### Computed density, mean nearest-neighbour distance and isotopically pure lattice thermal conductivity at 300 K of selected crystals with the antifluorite structure

This table collects calculated density, mean nearest-neighbour distance and isotopically pure lattice thermal conductivity at 300 K for 11 crystals with the antifluorite structure. The calculations were carried out in VASP with PBEsol.

| crystal | density (g/cm³) | mean nearest-neighbour distance (Å) | lattice thermal conductivity at 300 K, single isotopes (W/(m K)) |
|---|---|---|---|
| Li2S | 1.688 | 2.449 | 13.8 |
| Ca2Si | 2.011 | 3.073 | 7.6 |
| Li2O | 2.058 | 1.986 | 21.9 |
| K2Se | 2.361 | 3.299 | 2.7 |
| Na2O | 2.436 | 2.394 | 8.1 |
| K2O | 2.447 | 2.748 | 3.5 |
| Be2C | 2.482 | 1.869 | 112.9 |
| Sr2Si | 3.141 | 3.268 | 5.5 |
| Rb2Se | 3.296 | 3.445 | 2.0 |
| Li2Te | 3.507 | 2.792 | 9.3 |
| K2Pt | 4.327 | 3.242 | 1.9 |

Of the crystals in the table, Be2C has the highest isotopically pure lattice thermal conductivity at 300 K (112.9 W/(m K)) and K2Pt has the lowest isotopically pure lattice thermal conductivity at 300 K (1.9 W/(m K)). Broadly speaking, the mean nearest-neighbour distance falls as the isotopically pure lattice thermal conductivity at 300 K rises, though there are some exceptions.

One exception concerns Ca2Si and K2O. The isotopically pure lattice thermal conductivity at 300 K is higher for Ca2Si (7.6 W/(m K)) than for K2O (3.5 W/(m K)), while the mean nearest-neighbour distance of Ca2Si, at 3.073 Å, is larger than that of K2O, at 2.748 Å. The isotopically pure lattice thermal conductivity at 300 K decreases steadily along the series Li2O 21.9 W/(m K), Na2O 8.1 W/(m K), K2O 3.5 W/(m K), in which a single element is swapped for the one below it in the periodic table.